**Crystals that contain sulfur, calculated bulk modulus, shear modulus, Debye temperature and Poisson's ratio**

The bulk modulus, shear modulus, Debye temperature and Poisson's ratio below were calculated for 13 crystals that contain sulfur with PET-MAD-S 1.6, using UPET.

| crystal | bulk modulus (GPa) | shear modulus (GPa) | elastic Debye temperature (K) | Poisson's ratio |
|---|---|---|---|---|
| CdHg2Te2S (P3m1) | 42.9 | 12.10 | 140 | 0.37 |
| Cd10Te8SeS (Pm) | 40.0 | 12.76 | 157 | 0.36 |
| Mg6Se5S (Cm) | 48.9 | 17.57 | 270 | 0.34 |
| Sn5Te4S (I4/mmm) | 39.6 | 20.06 | 192 | 0.28 |
| Mg2ZnCdS4 (I-42m) | 63.5 | 22.33 | 309 | 0.34 |
| ZnCdCu4Sn2S8 (C2) | 70.1 | 25.65 | 286 | 0.34 |
| Mg2Zn4Se3S3 (P3m1) | 60.9 | 25.67 | 300 | 0.32 |
| CdCu2GeS4 (P1) | 70.4 | 26.41 | 295 | 0.33 |
| TiSnS4 (Imma) | 46.5 | 29.45 | 331 | 0.24 |
| GaS (rock salt) | 78.7 | 37.09 | 355 | 0.30 |
| LuS (rock salt) | 105.4 | 53.83 | 304 | 0.28 |
| W2S3O3 (Fmmm) | 157.6 | 60.16 | 410 | 0.33 |
| IrBiS (Pmn2_1) | 128.3 | 73.82 | 304 | 0.26 |

The Poisson's ratio is highest for CdHg2Te2S, at 0.37, and lowest for TiSnS4, at 0.24. As Poisson's ratio rises, shear modulus mostly falls.

Compare CdCu2GeS4 with Sn5Te4S. With 0.33, CdCu2GeS4 has the higher Poisson's ratio (against 0.28), yet its shear modulus of 26.41 GPa is higher than the 20.06 GPa of Sn5Te4S. Mean Poisson's ratio: 0.35 for the 5 crystals that contain cadmium, 0.29 for the rest.